Entries: 12 crystals with the Heusler structure. Columns: formation energy, transverse speed of sound and maximum zone-centre phonon frequency without LO shift, as calculated with PBE in the unnamed code.

| crystal | formation energy (eV/atom) | transverse speed of sound (km/s) | max. phonon at Γ, no LO shift (cm⁻¹) |
|---|---|---|---|
| TiCo2Hg | −0.007 | 2.11 | 219.49 |
| Li2TiAl | 0.063 | 4.30 | 461.21 |
| Al2CoNi | −0.598 | 3.60 | 339.34 |
| VCo2Si | −0.432 | 3.59 | 307.93 |
| NbWMo2 | −0.108 | 3.05 | 242.41 |
| Al2CoPt | −0.763 | 2.84 | 316.36 |
| TiMn2Mo | −0.217 | 3.68 | 275.03 |
| CrCo2Si | −0.309 | 3.61 | 303.57 |
| LiAl2Co | −0.380 | 4.21 | 479.94 |
| Al2CoRu | −0.634 | 3.99 | 342.97 |
| Al2CoCu | −0.367 | 3.28 | 315.60 |
| Zn2RhRu | −0.070 | 2.47 | 223.80 |

Where the transverse speed of sound is higher, the maximum zone-centre phonon frequency without LO shift is higher in most cases. TiMn2Mo and Al2CoPt run against this: TiMn2Mo has the higher transverse speed of sound (3.68 km/s against 2.84 km/s), yet its maximum zone-centre phonon frequency without LO shift is lower, 275.03 cm⁻¹ against 316.36 cm⁻¹.